**Formation energy and mean nearest-neighbour distance of crystals of space group Amm2 that contain oxygen**

These 8 crystals of space group Amm2 that contain oxygen are listed with their formation energy and mean nearest-neighbour distance, which we calculated with PBE in the unnamed plane-wave code. The formula alone gives the mean atomic mass. It does not depend on the calculations. These results do not settle whether every crystal here can be made. Some of them are only known on paper.

\begin{tabular}{lrrr}
\hline
crystal & mean atomic mass (u) & formation energy (eV/atom) & mean nearest-neighbour distance (Å) \\
\hline
TaNb2AsO10 & 43.0 & -2.2497 & 1.8192 \\
NbMoO5 & 38.4 & -2.2560 & 1.9053 \\
MgGeSnO5 & 37.0 & -1.8257 & 1.9579 \\
CaTi2PbSO5 & 45.5 & -2.4548 & 2.0304 \\
CaTi2PbSeO5 & 50.2 & -2.4058 & 2.0410 \\
CaTi2PbTeO5 & 55.1 & -2.3088 & 2.0569 \\
Zr2HfTaO8 & 55.8 & -3.0986 & 2.0617 \\
Ba2NbPbO6 & 67.1 & -2.3572 & 2.1399 \\
\hline
\end{tabular}

Mean atomic mass and formation energy roughly move against each other: where the mean atomic mass is higher, the formation energy is mostly lower. CaTi2PbTeO5 breaks this: its mean atomic mass is higher than that of CaTi2PbSO5, 55.1 u against 45.5 u, yet its formation energy is higher, -2.3088 eV/atom against -2.4548 eV/atom. The mean atomic mass barely separates CaTi2PbTeO5 (55.1 u) from Zr2HfTaO8 (55.8 u). The formation energy does: -2.3088 eV/atom against -3.0986 eV/atom. CaTi2PbSO5 -2.4548 eV/atom, CaTi2PbSeO5 -2.4058 eV/atom, CaTi2PbTeO5 -2.3088 eV/atom: going down the group, the formation energy rises at every step. The formation energy spans from Zr2HfTaO8, at -3.0986 eV/atom, to MgGeSnO5, at -1.8257 eV/atom.